Below are calculated elastic constant C33 and bulk modulus for 7 crystals of space group R3. The method throughout is SevenNet-0+D3(BJ), and the code is SevenNet.

| crystal | C33 (GPa) | bulk modulus (GPa) |
|---|---|---|
| ScAlGa2O6 | 301 | 202.2 |
| Mg2TiSiO6 | 281 | 175.5 |
| Mg2HfSiO6 | 218 | 159.9 |
| Mg2ZrSiO6 | 186 | 146.3 |
| ScGa2BiO6 | 181 | 143.3 |
| In3BiO6 | 149 | 135.7 |
| Al2GaInS6 | 129 | 88.7 |

The elastic constant C33 ranges from 129 GPa for Al2GaInS6 up to 301 GPa for ScAlGa2O6. Ranking by elastic constant C33 reproduces the ranking by bulk modulus exactly. Look at Mg2TiSiO6 281 GPa, Mg2ZrSiO6 186 GPa, Mg2HfSiO6 218 GPa. One element moves down its group each time, yet the elastic constant C33 changes direction along the way.

These results do not show whether all the crystals here can be made. Some of them exist only on paper.